## Band gap and formation energy for a set of crystals of space group P-3m1 that contain sulfur

For 8 crystals of space group P-3m1 that contain sulfur we calculated the band gap and formation energy with PBEsol, using CP2K 2026.2, and collected the results in the table below. Keep in mind that the mean atomic mass is fixed by the formula alone and is not a calculated result.

| crystal | band gap (eV) | formation energy (eV/atom) | mean atomic mass (u) |
|---|---|---|---|
| LiTiS2 | 0.00 | -1.55 | 30 |
| Al2GaInS6 | 0.85 | -0.77 | 43 |
| Sr2VSnS6 | 0.00 | -1.05 | 54 |
| Sr2ZrSnS6 | 0.51 | -1.30 | 58 |
| AlAuS2 | 0.00 | -0.43 | 72 |
| Hf2P2S | 0.17 | -0.94 | 90 |
| Bi2SbS3 | 0.00 | -0.13 | 106 |
| Hf2As2S | 0.16 | -0.82 | 108 |

In this table the formation energy and the band gap show no clear relation.